For 10 crystals of three elements, the table gives the density and volume per atom as obtained from SevenNet-l3i5 calculations carried out with SevenNet 0.13.0.

```
crystal	structure	density (g/cm³)	volume per atom (Å³)
La2AuO4	I4/mmm	8.131	15.719
SrPd2Ge2	I4/mmm	7.231	20.473
Ba2HfO4	I4/mmm	7.166	17.120
NbVN2	P-6m2	7.146	9.983
La2ZnO4	I4/mmm	6.844	14.113
La3GaO	Pm-3m	6.490	25.711
SrZrO3	P4mm	5.058	14.895
AlGa5As6	P3m1	4.804	23.767
GaAlN2	Pmn2_1	4.636	11.168
Al2AsN	Cm	3.738	15.870
```

The density ranges from 3.738 g/cm³ for Al2AsN to 8.131 g/cm³ for La2AuO4. Knowing the volume per atom of a crystal in this table tells us little about its density. The density of a crystal is its mean atomic mass divided by its volume per atom. With the mass in u and the volume in Å³, multiplying by 1.6605 gives the density in g/cm³. In volume per atom, La2AuO4 and Al2AsN hardly differ (15.719 Å³ against 15.870 Å³). In density, however, they are well apart, at 8.131 g/cm³ and 3.738 g/cm³.